**Calculated electron affinity, ionisation energy and band gap in single layers**

The table lists electron affinity, ionisation energy and band gap for 11 single layers. All values were calculated with HSE06@PBE in GPAW. The crystal structures had been relaxed beforehand with r2SCAN.

```
crystal     electron affinity (eV)  ionisation energy (eV)  band gap (eV)
RbF                            0.7                   7.317            6.6
ZnCl2                          2.8                   8.865            6.1
GeS                            3.1                   5.540            2.5
W2MoTe4Se2                     3.4                   4.936            1.6
WMoSe2S2                       3.5                   5.647            2.1
CdPb2Br6                       3.6                   7.491            3.9
InBr3                          4.0                   8.156            4.2
PdS2                           4.2                   6.262            2.1
LaTe2I2                        4.3                   6.078            1.8
CdF2                           4.5                  10.344            5.9
HfSn3S8                        5.5                   7.234            1.7
```

- Crystals with a larger band gap mostly have a higher ionisation energy as well. The rule has exceptions.
- The tendency fails for GeS and HfSn3S8. The band gap is 2.5 eV for GeS and 1.7 eV for HfSn3S8. The ionisation energy is 5.540 eV for GeS and 7.234 eV for HfSn3S8, so that of GeS is lower.
- The ionisation energy ranges from 4.936 eV for W2MoTe4Se2 to 10.344 eV for CdF2.